### Mean nearest-neighbour distance, work function and surface energy for a set of films with (010) faces that contain silicon

Calculated values of the mean nearest-neighbour distance, work function and surface energy follow for 10 films with (010) faces that contain silicon. The method is PBE, and the program is GPAW.

| crystal | crystal structure | film | mean nearest-neighbour distance (Å) | work function (eV) | surface energy (J/m²) |
|---|---|---|---|---|---|
| TiSi(010) | Cmmm | 12.6 Å | 2.6431 | 3.58 | 1.1 |
| Sr2ZnPdSi6(010) | Cm | 4.4 Å | 2.6045 | 3.87 | 0.7 |
| HfPdSi(010) | Pnma | 9.7 Å | 2.5492 | 4.38 | 2.3 |
| W3MoSi8(010) | Cmmm | 3.9 Å | 2.5188 | 4.50 | 2.3 |
| TiTaSi4(010) | P2_1/m | 7.2 Å | 2.4803 | 4.33 | 1.4 |
| MoSiGe(010) | P2_1/m | 3.4 Å | 2.4713 | 4.51 | 1.8 |
| CoNiSiGe(010) | Pmn2_1 | 10.6 Å | 2.3252 | 4.69 | 2.1 |
| TiVCo2Si2(010) | P2_1/m | 3.6 Å | 2.2986 | 4.63 | 2.4 |
| SiC(010) | Cm | 8.4 Å | 1.7221 | 4.83 | 1.2 |
| SiGe2C3(010) | Cm | 4.8 Å | 1.7073 | 4.65 | 1.0 |

The surface energy ranges from 0.7 J/m² for Sr2ZnPdSi6(010) to 2.4 J/m² for TiVCo2Si2(010). Between the surface energy and the work function there is no clear relation in this data.